**Calculated maximum gap near the Fermi level and distance to the site's neighbours of point defects in crystals that contain molybdenum**

This section reports calculated maximum gap near the Fermi level and distance to the site's neighbours for 11 point defects in crystals that contain molybdenum. All values were obtained with GFN1-xTB as implemented in tblite.

| crystal | crystal structure | defect | max. gap near the Fermi level (eV) | mean distance to neighbours (Å) |
|---|---|---|---|---|
| WMoSe2S2 | P3m1 | N-doped, cell of 36 atoms | 0.514 | 1.991 |
| W2MoS6 | Cm | Nb-doped, cell of 36 atoms | 1.383 | 2.427 |
| W3MoS8 | Pmm2 | Nb-doped, cell of 24 atoms | 1.246 | 2.428 |
| WMoS4 | P-6m2 | Ta-doped, cell of 24 atoms | 0.918 | 2.435 |
| WMo3S8 | Pmm2 | Ta-doped, cell of 24 atoms | 1.343 | 2.438 |
| Mo2SeS3 | R3m | Ga-doped, cell of 24 atoms | 0.551 | 2.492 |
| MoSe2 | – | Ta-doped, sheet, cell of 36 atoms | 1.569 | 2.549 |
| WMoSe4 | – | Ta-doped, sheet, cell of 36 atoms | 1.651 | 2.553 |
| WMoSeS3 | P3m1 | 8.33% Cl | 1.045 | 2.603 |
| MoS2 | P6_3/mmc | 6.25% As, +2% biaxial strain in the (0001) plane | 0.876 | 2.605 |
| MoSeS | P-6m2 | As-doped, cell of 24 atoms | 0.655 | 2.615 |

Sorting the crystals by maximum gap near the Fermi level does not bring out any consistent trend in the distance to the site's neighbours. Of the crystals in the table, As-doped MoSeS has the largest distance to the site's neighbours at 2.615 Å, and N-doped WMoSe2S2 the smallest at 1.991 Å. For the 7 crystals that contain tungsten, the distance to the site's neighbours averages 2.411 Å. The corresponding figure for the other crystals is 2.565 Å.